Summary of calculated Debye temperature, mean nearest-neighbour distance, elastic constant C12 and elastic constant C13 in crystals of two elements

Below are 10 crystals of two elements with their Debye temperature, mean nearest-neighbour distance, elastic constant C12 and elastic constant C13, each calculated with PET-MAD-S 1.6 using UPET 0.3.1.

| crystal | structure | elastic Debye temperature (K) | mean nearest-neighbour distance (Å) | C12 (GPa) | C13 (GPa) |
|---|---|---|---|---|---|
| TaB2 | P6/mmm | 633.81 | 1.999 | 106 | 158.83 |
| Nb2C | CdI2 type | 381.76 | 2.196 | 123 | 136.62 |
| NbMo2 | I4/mmm | 372.61 | 2.746 | 99 | 100.70 |
| Nb7V | I4/mmm | 169.13 | 2.830 | 120 | 96.48 |
| Zr2Zn | I4/mmm | 268.33 | 2.919 | 61 | 87.72 |
| Sc4C3 | R-3m | 550.99 | 2.191 | 87 | 76.20 |
| Al5Pt | I4/mcm | 433.25 | 2.591 | 62 | 70.81 |
| ZrAl | P4/mmm | 403.28 | 2.979 | 81 | 66.33 |
| Al5Cu | P-3m1 | 363.43 | 2.694 | 72 | 61.84 |
| Si5Sn | P3m1 | 436.73 | 2.390 | 46 | 38.21 |

- The Debye temperature spans from 169.13 K for Nb7V to 633.81 K for TaB2.
- In general, crystals with a larger mean nearest-neighbour distance have a lower Debye temperature, although the relation is only approximate.
- Compare ZrAl and Al5Cu. The mean nearest-neighbour distance is larger for ZrAl (2.979 Å against 2.694 Å), but the Debye temperature of ZrAl is higher (403.28 K against 363.43 K), contrary to the trend.
- Al5Pt and Nb2C also go against the tendency. The mean nearest-neighbour distance of Al5Pt is larger (2.591 Å against 2.196 Å), but its Debye temperature (433.25 K) is higher than that of Nb2C (381.76 K).
- Crystals that contain niobium, 3 in this table, average 307.83 K in Debye temperature, while the others average 441.40 K.